# Results for crystals of space group R3: band gap, effective electron mass and density

Each of the 9 crystals of space group R3 in the table has its band gap, effective electron mass and density listed, as calculated with PBEsol in VASP.

| crystal | band gap (eV) | electron mass (mₑ) | density (g/cm³) |
|---|---|---|---|
| TiFe2PbO6 | 0.7 | 5.115 | 6.9 |
| Os4Si3Ge | 0.4 | 1.702 | 13.9 |
| ZrMn2GeO6 | 1.4 | 1.297 | 5.6 |
| AlCoBi2O6 | 0.7 | 0.904 | 9.2 |
| TiZnCdSnO6 | 2.3 | 0.362 | 6.3 |
| LuGaO3 | 3.3 | 0.332 | 8.3 |
| LuGa2InO6 | 2.5 | 0.260 | 7.7 |
| LiInSn2O6 | 1.9 | 0.249 | 6.3 |
| Ga3InO6 | 2.1 | 0.201 | 6.7 |

No crystal here exceeds the band gap of LuGaO3, which is 3.3 eV, and none falls below that of Os4Si3Ge, which is 0.4 eV. There is a tendency for the band gap to be smaller in crystals whose effective electron mass is larger.

The tendency does not hold for LuGaO3 and Ga3InO6. The effective electron mass of LuGaO3 is larger, at 0.332 mₑ against 0.201 mₑ, but its band gap is larger: 3.3 eV against 2.1 eV. Of the crystals in the table, 3 contain gallium. Their mean band gap is 2.6 eV, and that of the others is 1.2 eV.